## Minimum optical phonon frequency, volume per atom and maximum zone-centre phonon frequency without LO shift of crystals of space group R3

We calculate the minimum optical phonon frequency, volume per atom and maximum zone-centre phonon frequency without LO shift of 8 crystals of space group R3 with SevenNet-l3i5 in SevenNet and collect the values in the table below. The formula alone fixes the mean atomic mass, so it is not a calculated result.

```
crystal     mean atomic mass (u)  min. optical phonon at Γ (cm⁻¹)  volume per atom (Å³)  max. phonon at Γ, no LO shift (cm⁻¹)
Pt4Bi7Sb                     197                             29.7                 26.16                                   148
Na2Ta2S3O3                    55                            −54.9                 16.67                                   718
Ge3Sn3N8                      49                             89.5                 13.65                                   757
La2ScAlO6                     45                            109.4                 13.62                                   606
Co3PtSi4                      61                             99.4                 11.80                                   388
FeCo6RuSi8                    46                            126.0                 11.23                                   435
GdGa3O6                       46                            124.2                 11.21                                   630
HfZn2SiO6                     43                            104.0                 10.54                                   672
```

Crystals with a higher minimum optical phonon frequency mostly have a smaller volume per atom. Compare FeCo6RuSi8 with HfZn2SiO6: FeCo6RuSi8 has the higher minimum optical phonon frequency (126.0 cm⁻¹ versus 104.0 cm⁻¹) but the larger volume per atom (11.23 Å³ versus 10.54 Å³).

Read each negative frequency in the table as an imaginary one. An imaginary mode means the structure does not hold in this form. Whether every one of these crystals can be made remains open, since calculations of this kind do not show it. Some exist only on paper.